Using GPAW, the band gaps of 11 crystals that contain silicon were calculated with SCAN. The results are set out in the table below. All structures had first been relaxed with PBEsol, and the calculations were then done on them. The mean atomic mass needs no calculation of this kind, since it follows from the formula alone.

| crystal | band gap (eV) | mean atomic mass (u) |
|---|---|---|
| SiPb (I-4m2) | 0.0 | 118 |
| W2MoSi6 (C222) | 0.2 | 70 |
| SiGe7 (C2/m) | 0.4 | 67 |
| Y3Si2F (P-4m2) | 0.0 | 57 |
| SiGe (P3m1) | 0.6 | 50 |
| ZrSi5Ge3C3 (P3m1) | 0.0 | 40 |
| NiSi2 (fluorite) | 0.0 | 38 |
| Si3SnO8 (P-4) | 4.5 | 28 |
| SiC (P6_3mc) | 2.6 | 20 |
| SiO2 (rutile) | 6.3 | 20 |
| Li4SiO4 (P-1) | 5.5 | 13 |

Crystals with a larger band gap mostly have a lower mean atomic mass. An exception is SiGe7: its band gap is larger than that of NiSi2 (0.4 eV against 0.0 eV), yet its mean atomic mass is higher (67 u against 38 u). W2MoSi6 and ZrSi5Ge3C3 also run against the tendency. Although the band gap of W2MoSi6 is larger (0.2 eV, compared with 0.0 eV for ZrSi5Ge3C3), its mean atomic mass is higher, at 70 u as opposed to 40 u. The 3 crystals that contain oxygen have a mean band gap of 5.4 eV, the others one of 0.5 eV.